**Work function and density of states near the Fermi level of films with (11-20) faces**

Calculations with PBE+D3(BJ) in VASP 6.6.1 give the work function and density of states near the Fermi level of the 9 films with (11-20) faces shown in the table. Structural relaxation was carried out separately, with PBE, prior to these calculations.

```
crystal         crystal structure    film  work function (eV)  DOS within 0.2 eV of the Fermi level (states/eV per atom)
GaInP2(11-20)                R-3m   7.6 Å                 4.8                                                      0.293
InBP2(11-20)                 P3m1   5.5 Å                 4.9                                                      0.307
Bi(11-20)                    R-3m  13.7 Å                 4.0                                                      0.312
CaSi2(11-20)                 R-3m   9.7 Å                 3.6                                                      0.346
SnGeSiC(11-20)               P3m1   5.6 Å                 4.9                                                      0.361
Si3C(11-20)                  P3m1   5.1 Å                 5.1                                                      0.478
Ge2SnPb(11-20)               P3m1   6.7 Å                 4.7                                                      0.498
SiGe2C(11-20)                P3m1   5.4 Å                 5.0                                                      0.597
Ca2N(11-20)                  R-3m   5.4 Å                 2.4                                                      0.628
```

Of all entries, Si3C(11-20) has the largest work function (5.1 eV) and Ca2N(11-20) the smallest (2.4 eV). No clear trend connects the work function with the density of states near the Fermi level for these crystals. The 3 crystals that contain carbon have a mean work function of 5.0 eV. The others have a mean of 4.1 eV.